## Summary of computed surface energy, mean nearest-neighbour distance, work function and density of states near the Fermi level for films with (10-10) faces

The table lists the surface energy, mean nearest-neighbour distance, work function and density of states near the Fermi level of 17 films with (10-10) faces, calculated with PBE in GPAW.

```
crystal          crystal structure    film  surface energy (J/m²)  mean nearest-neighbour distance (Å)  work function (eV)  DOS within 0.2 eV of the Fermi level (states/eV per atom)
TlSe(10-10)               P6_3/mmc  13.5 Å                    0.1                               2.9020                 4.9                                                       0.40
GaSe(10-10)              NiAs type  13.0 Å                    0.3                               2.7181                 4.8                                                       0.36
CoNiTe4(10-10)               P-3m1   6.6 Å                    0.4                               2.5076                 4.9                                                       0.81
Li5Bi(10-10)                   R32   4.5 Å                    0.4                               2.7756                 2.9                                                       0.41
NiPdBi2(10-10)               P-3m1   3.7 Å                    0.6                               2.6951                 4.6                                                       1.03
Ni2Ge3(10-10)                P-3m1  10.5 Å                    1.0                               2.3826                 4.5                                                       0.52
Sc(10-10)                      hcp  11.5 Å                    1.2                               3.1499                 3.5                                                       1.98
FeGe(10-10)                 P6/mmm   7.2 Å                    1.3                               2.4350                 4.5                                                       0.87
Al6CuPt2(10-10)              P-3m1  10.8 Å                    1.5                               2.4976                 4.3                                                       0.41
NbC(10-10)                P6_3/mmc   9.6 Å                    2.0                               2.1113                 3.8                                                       0.58
RbC8(10-10)                 P6/mmm  12.9 Å                    2.4                               1.6245                 2.8                                                       0.46
ZrTi2N3(10-10)               P-3m1   5.4 Å                    2.6                               1.9586                 4.1                                                       0.54
ZrTaB2(10-10)                 R-3m   5.8 Å                    2.7                               2.1181                 4.2                                                       0.65
TaVC2(10-10)                  R-3m   3.6 Å                    2.7                               2.0437                 3.9                                                       0.61
TiTa2C3(10-10)               P-3m1   8.2 Å                    3.7                               2.0677                 4.3                                                       0.38
ZrHf2C3(10-10)               P-3m1  11.4 Å                    3.9                               2.2264                 3.8                                                       0.49
HfTi2C3(10-10)               P-3m1   5.5 Å                    4.0                               2.0244                 4.2                                                       0.73
```

Among these crystals, the density of states near the Fermi level reached its maximum of 1.98 states/eV per atom for Sc(10-10) and its minimum of 0.36 states/eV per atom for GaSe(10-10). Within this table, the surface energy could not be predicted from the density of states near the Fermi level.